Table of lattice parameter c and mean nearest-neighbour distance for crystals of space group I-42d

For 8 crystals of space group I-42d we calculated lattice parameter c and mean nearest-neighbour distance with MS2, using GPAW, and collected the results in the table.

```
crystal,c (Å),mean nearest-neighbour distance (Å)
CdGeAs2,11.2961,2.4899
MgGeAs2,11.1219,2.4816
GaAlP2,10.9743,2.3704
CdSiAs2,10.9512,2.4309
ZnSiAs2,10.9219,2.3841
BeGeAs2,10.8326,2.2972
MgSiAs2,10.7189,2.4249
BeSiAs2,10.6410,2.2801
```

CdGeAs2 tops the table in lattice parameter c with 11.2961 Å, while BeSiAs2 comes last with 10.6410 Å. Crystals with a larger lattice parameter c mostly have a larger mean nearest-neighbour distance as well. An exception appears with GaAlP2 (lattice parameter c 10.9743 Å, mean nearest-neighbour distance 2.3704 Å) and MgSiAs2 (lattice parameter c 10.7189 Å, mean nearest-neighbour distance 2.4249 Å): the crystal with the larger lattice parameter c, GaAlP2, has the smaller mean nearest-neighbour distance. Of the crystals in the table, 4 contain silicon. Their mean lattice parameter c is 10.8083 Å, and that of the others is 11.0562 Å.